For 7 crystals with the hcp structure, the lattice parameter c, density of states near the Fermi level, mean nearest-neighbour distance and density given below were calculated with r2SCAN+D3(BJ) using GPAW.

```
crystal   c (Å)  DOS within 0.2 eV of the Fermi level (states/eV per atom)  mean nearest-neighbour distance (Å)  density (g/cm³)
Li       5.0821                                                        0.4                                 3.03              0.6
Na       6.1768                                                        0.4                                 3.68              1.1
Mg       5.1117                                                        0.4                                 3.14              1.8
Be       3.5538                                                        0.1                                 2.20              1.9
In       5.3227                                                        0.4                                 3.29              7.4
Lu       5.4196                                                        1.6                                 3.37             10.2
Tl       5.3858                                                        0.4                                 3.38             11.7
```

The mean nearest-neighbour distance and the lattice parameter c tend to rise together: a larger mean nearest-neighbour distance usually means a larger lattice parameter c. Tl and Lu go against this tendency: Tl has the larger mean nearest-neighbour distance (3.38 Å against 3.37 Å), yet its lattice parameter c, 5.3858 Å, is smaller than that of Lu, 5.4196 Å. The mean nearest-neighbour distance ranges from 2.20 Å for Be to 3.68 Å for Na.